For 7 crystals of space group R3 we calculated the lattice parameter c and density with PW91, using VASP 6.6.1. The results are collected in the table below. The mean atomic mass follows from the formula, so it does not depend on the method used.

\begin{tabular}{lrrr}
\hline
crystal & mean atomic mass (u) & c (Å) & density (g/cm³) \\
\hline
Al3InO6 & 29 & 13.450 & 5.0 \\
Al2GaInO6 & 33 & 13.480 & 5.6 \\
Ga3InO6 & 42 & 13.884 & 6.5 \\
Li2TaNbO6 & 38 & 14.013 & 5.8 \\
KLiTaNbO6 & 42 & 14.089 & 5.4 \\
Li2TaNbS6 & 48 & 16.966 & 4.1 \\
Li2TaNbSe6 & 76 & 17.614 & 5.6 \\
\hline
\end{tabular}

In most rows, a higher mean atomic mass is paired with a larger lattice parameter c. Treat this as a tendency, not a rule. When Ga3InO6 and Li2TaNbO6 are compared, the tendency is reversed: Ga3InO6 has the higher mean atomic mass, 42 u against 38 u, yet its lattice parameter c is smaller, 13.884 Å against 14.013 Å. Of the crystals listed, Li2TaNbSe6 has the largest lattice parameter c (17.614 Å) and Al3InO6 has the smallest lattice parameter c (13.450 Å). For Li2TaNbO6 14.013 Å, Li2TaNbS6 16.966 Å, Li2TaNbSe6 17.614 Å, where only one element changes down a group of the periodic table, the lattice parameter c increases throughout. Group the rows into the 4 crystals that contain niobium and the rest. The first group has a mean lattice parameter c of 15.671 Å, the second a mean of 13.605 Å.